For 13 antimony vacancies, the defect formation energy, maximum gap near the Fermi level and outward shift of the neighbours were calculated with PBE+D3(BJ), using VASP 6.6.1, and are listed below.

| crystal | crystal structure | defect | defect formation energy (eV) | max. gap near the Fermi level (eV) | mean outward shift of neighbours (Å) |
|---|---|---|---|---|---|
| Bi2Sb2Te5Se | R3m | Sb vacancy (next to 3 Se and 3 Te), cell of 29 atoms | 1.855 | 0.46 | 0.1 |
| Sb2S3 | R-3m | Sb vacancy, −0.5% biaxial strain in the (0001) plane, cell of 34 atoms | 1.865 | 0.52 | 0.0 |
| SbSI | Pnma | Sb vacancy, cell of 23 atoms | 3.727 | 1.39 | 0.0 |
| Bi2Sb2Te3S3 | R3m | Sb vacancy (site 2 of 2), cell of 29 atoms | 2.301 | 0.32 | 0.0 |
| Bi2SbTe3 | P3m1 | Sb vacancy (6-fold site), cell of 35 atoms | 1.720 | 0.21 | 0.0 |
| Bi2Sb2Te3Se3 | R3m | Sb vacancy (site 2 of 2), cell of 29 atoms | 2.264 | 0.27 | 0.0 |
| Sb4Te5Se | Pm | Sb vacancy (site 3 of 4), cell of 29 atoms | 1.593 | 0.27 | 0.0 |
| BiSb5Te5S4 | Cm | Sb vacancy (site 3 of 5), cell of 29 atoms | 1.744 | 0.21 | -0.1 |
| Sb4Te5S | P1 | Sb vacancy (site 2 of 4), cell of 29 atoms | 1.620 | 0.21 | -0.1 |
| Sb2Te3 | Pnma | Sb vacancy (7-fold site), cell of 39 atoms | 1.701 | 0.29 | -0.1 |
| SbSeBr | Pnma | Sb vacancy, cell of 23 atoms | 2.426 | 0.42 | -0.3 |
| Sb4Se3SI4 | Pm | Sb vacancy (site 2 of 4), cell of 23 atoms | 2.617 | 0.93 | -0.5 |
| Sb2SeSI2 | Pmn2_1 | Sb vacancy (5-fold site), cell of 23 atoms | 2.823 | 0.66 | -0.6 |

As a tendency, the crystals with the higher defect formation energies also have the larger maximum gaps near the Fermi level. The Sb vacancy in Bi2SbTe3 and the Sb vacancy in Sb4Te5Se depart from this tendency. The defect formation energy of the Sb vacancy in Bi2SbTe3 is higher (1.720 eV against 1.593 eV), but its maximum gap near the Fermi level is smaller (0.21 eV against 0.27 eV). The Sb vacancy in Bi2Sb2Te3S3 and the Sb vacancy in Bi2Sb2Te5Se form another exception. Of the two, the Sb vacancy in Bi2Sb2Te3S3 has the higher defect formation energy, 2.301 eV against 1.855 eV, but its maximum gap near the Fermi level of 0.32 eV is smaller than the 0.46 eV of the Sb vacancy in Bi2Sb2Te5Se. Splitting the table gives 3 crystals that contain iodine, with a mean maximum gap near the Fermi level of 0.99 eV. The other crystals average 0.32 eV.